### Calculated minimum direct gaps of crystals that contain gallium

The minimum direct gaps of 9 crystals that contain gallium appear in the table that follows. They come from calculations with TPSS, carried out in VASP 6.6.1. It should be borne in mind that the atomic positions and cell shapes come from a prior relaxation with r2SCAN. The mean atomic mass is not a result of the calculations. It follows directly from the chemical formula.

| crystal | structure | mean atomic mass (u) | minimum direct gap (eV) |
|---|---|---|---|
| Hf2NbGaO8 | I-4 | 54.0 | 3.4 |
| AgGaS2 | I-42d | 60.4 | 1.2 |
| GaAlN2 | Pca2_1 | 31.2 | 3.0 |
| AlGa3InAs4P | Cm | 68.2 | 0.7 |
| GaIn5SbP5 | Pmm2 | 76.7 | 0.2 |
| Al4GaSb5 | R3m | 78.6 | 0.8 |
| AlGa3InSbAs4 | Cm | 77.2 | 0.3 |
| AlGa4Sb5 | R3m | 91.5 | 0.3 |
| AlGaCdTe2S2 | C2 | 75.5 | 1.4 |

- No crystal in the table exceeds the minimum direct gap of Hf2NbGaO8, which is 3.4 eV, and none falls below that of GaIn5SbP5, which is 0.2 eV.
- Crystals with a higher mean atomic mass tend, on the whole, to have a smaller minimum direct gap.
- Compare Al4GaSb5 with GaIn5SbP5. The mean atomic mass of Al4GaSb5 is higher (78.6 u against 76.7 u), while its minimum direct gap is larger (0.8 eV against 0.2 eV).
- Taking the 4 crystals that contain antimony on their own, we find a mean minimum direct gap of 0.4 eV. For the remainder the mean is 1.9 eV.